Here are formation energy, density, band gap and volume per atom for 13 crystals that contain calcium. All values come from PBEsol calculations run in VASP.

| crystal | structure | formation energy (eV/atom) | density (g/cm³) | band gap (eV) | volume per atom (Å³) |
|---|---|---|---|---|---|
| CaCu4Sb12 | Im-3 | −0.06 | 7.049 | 0.00 | 24.32 |
| SrCaZn4Bi4 | P2/m | −0.28 | 7.384 | 0.00 | 27.55 |
| Ba2CaBiN | P4/mmm | −0.85 | 5.910 | 0.00 | 30.22 |
| Ca3CdI2N2 | Cmm2 | −0.87 | 3.841 | 0.50 | 27.80 |
| CaPdTe | I4_1md | −1.03 | 6.214 | 0.00 | 24.41 |
| CaTi2S4 | Imma | −1.43 | 3.034 | 0.00 | 20.64 |
| Ca2Cu3O5 | Immm | −1.57 | 5.245 | 0.00 | 11.11 |
| NaCaI3 | Pnma | −1.62 | 3.834 | 3.45 | 38.44 |
| Ca2Zn3O5 | R3m | −1.95 | 4.263 | 1.25 | 13.88 |
| CaHfPb2O6 | P4mm | −2.16 | 8.321 | 1.05 | 14.55 |
| CaLa2BiO6 | R-3 | −2.64 | 6.372 | 0.00 | 16.23 |
| Ca3HfMoO7 | I4mm | −2.89 | 5.366 | 0.00 | 13.07 |
| CaMg7O2F12 | Pm | −3.40 | 3.257 | 5.02 | 10.90 |

In most cases the crystal with the higher formation energy also has the larger volume per atom. Not every pair follows it. For CaCu4Sb12 the formation energy is −0.06 eV/atom and for NaCaI3 it is −1.62 eV/atom, but the volume per atom of CaCu4Sb12 (24.32 Å³) is smaller than that of NaCaI3 (38.44 Å³). Of all crystals in the table, CaCu4Sb12 has the highest formation energy (−0.06 eV/atom) and CaMg7O2F12 the lowest formation energy (−3.40 eV/atom). Expect the PBEsol band gaps to be smaller than measured ones, as they usually are. Keep in mind that these calculations say nothing about whether every crystal here can actually be made. Some exist only on paper.